**Young's modulus, bulk modulus, mean nearest-neighbour distance and formation energy calculated for crystals of four elements**

For this part of the report, 18 crystals of four elements were calculated with PET-OMat-S in UPET 0.3.1, and their Young's modulus, bulk modulus, mean nearest-neighbour distance and formation energy are given in the table.

| crystal | Young's modulus (GPa) | bulk modulus (GPa) | mean nearest-neighbour distance (Å) | formation energy (eV/atom) |
|---|---|---|---|---|
| Ti2MoSiC2 (P-6m2) | 311 | 206.04 | 2.21 | -0.67 |
| MnFe2CoNi8 (P4mm) | 237 | 171.39 | 2.49 | -0.09 |
| Sc2AlIn3N6 (P2/m) | 259 | 174.75 | 2.22 | -0.64 |
| Al2InAsN2 (I-4m2) | 130 | 109.93 | 2.09 | -0.40 |
| ScAlAsP (Pmn2_1) | 64 | 62.74 | 2.45 | -0.75 |
| Al4AsP2N (R3m) | 101 | 85.92 | 2.22 | -0.53 |
| ZrWMo2N4 (P-3m1) | 499 | 305.38 | 2.18 | -0.62 |
| ZnFeCuMo (P4mm) | 156 | 155.76 | 2.59 | 0.13 |
| Hf3Ti4TaSi8 (Pm) | 230 | 153.24 | 2.53 | -0.74 |
| Zn5Hg2Te6S (R3m) | 45 | 40.01 | 2.65 | -0.37 |
| Ti3VW2N6 (Amm2) | 404 | 298.27 | 2.12 | -1.10 |
| Mn3Fe6Si2Ge (Immm) | 308 | 259.66 | 2.41 | -0.28 |
| Mg3ZnSi4N8 (P1) | 269 | 171.35 | 1.83 | -1.14 |
| Y2MnIrPb2 (P-4m2) | 73 | 70.35 | 2.94 | -0.33 |
| Co2Ni3PdRu2 (Pmm2) | 226 | 190.12 | 2.55 | 0.19 |
| MnInNiCu (P4/mmm) | 79 | 117.96 | 2.64 | -0.02 |
| CoPdSiGe (P2_1) | 122 | 127.72 | 2.36 | -0.30 |
| YScAl2N4 (R3m) | 309 | 195.34 | 2.18 | -1.39 |

I found that a higher formation energy usually went together with a larger mean nearest-neighbour distance. This did not hold for Al2InAsN2 and ScAlAsP. The formation energy of Al2InAsN2 was higher, -0.40 eV/atom against -0.75 eV/atom, yet its mean nearest-neighbour distance was smaller, 2.09 Å against 2.45 Å. The 3 crystals that contain nickel had a mean formation energy of 0.03 eV/atom, while the mean for the remaining crystals was -0.61 eV/atom. At the top end, the formation energy of Co2Ni3PdRu2 was 0.19 eV/atom. At the bottom end was YScAl2N4, with a formation energy of -1.39 eV/atom.